C-axis phonon-limited resistivity at 300 K, product of resistivity and mean free path and volume per atom of crystals of space group P4/mmm: calculated values

Calculations with r2SCAN in the unnamed plane-wave code provided the c-axis phonon-limited resistivity at 300 K, product of resistivity and mean free path and volume per atom of the 10 crystals of space group P4/mmm collected in the following table.

```
crystal   c-axis phonon-limited resistivity at 300 K (μΩ cm)  resistivity × mean free path (×10⁻¹⁶ Ω m²)  volume per atom (Å³)
TaCo2Cu                                                  9.9                                       33.47                12.045
AlCu3                                                    4.0                                        7.15                12.080
AlCuRh2                                                 12.3                                        8.10                12.923
TaAl3Ni2                                                13.7                                       13.00                13.286
AlGaRu2                                                  8.8                                        6.04                13.366
Ti2CuW                                                  31.2                                        8.51                15.170
InAu2Pd                                                 17.1                                        9.61                17.453
Ta3In                                                   45.2                                       16.55                18.710
ZrTaGe2                                                 38.6                                       13.97                19.015
Y3Zn2Au                                                 60.7                                       15.44                22.742
```

The values of the c-axis phonon-limited resistivity at 300 K span the interval between 4.0 μΩ cm, found for AlCu3, and 60.7 μΩ cm, found for Y3Zn2Au. The c-axis phonon-limited resistivity at 300 K and the volume per atom vary largely in the same direction: a higher c-axis phonon-limited resistivity at 300 K usually coincides with a larger volume per atom. A counterexample is provided by AlCuRh2 and AlGaRu2. With a c-axis phonon-limited resistivity at 300 K of 12.3 μΩ cm, AlCuRh2 exceeds the 8.8 μΩ cm of AlGaRu2 in this respect, yet its volume per atom is smaller: 12.923 Å³, as opposed to 13.366 Å³ for AlGaRu2. A comparison of averages gives a mean c-axis phonon-limited resistivity at 300 K of 9.7 μΩ cm for the 4 crystals that contain aluminium, against 33.8 μΩ cm for all other entries.